Calculation setup: PBEsol+D3(BJ), code GPAW. The table gives minimum direct gaps for 9 crystals that contain sulfur. The input structures are r2SCAN-relaxed. The mean atomic mass is not a calculated result. It follows directly from the formula.

```
crystal   structure  mean atomic mass (u)  minimum direct gap (eV)
LiHS         Pmc2_1                  13.3                     3.34
LiHS           Ama2                  13.3                     3.32
K5LiS3        P-62m                  33.2                     1.66
Ag6SbPS6         R3                  70.9                     1.52
K5NaS3        P-62m                  35.0                     1.40
NaSbS2         C2/c                  52.2                     0.91
K5CuS3        P-62m                  39.5                     0.64
ZnHgS2       P6_3mc                  82.5                     0.38
GaInS3          R3c                  56.1                     0.37
```

There is an inverse tendency between minimum direct gap and mean atomic mass. Where the minimum direct gap is larger, the mean atomic mass is mostly lower. Ag6SbPS6 and K5CuS3 do not fit the tendency. The minimum direct gap of Ag6SbPS6 is larger (1.52 eV against 0.64 eV), while its mean atomic mass is higher (70.9 u against 39.5 u). Of all entries, LiHS (Pmc2_1) has the largest minimum direct gap, at 3.34 eV. GaInS3 has the smallest, at 0.37 eV.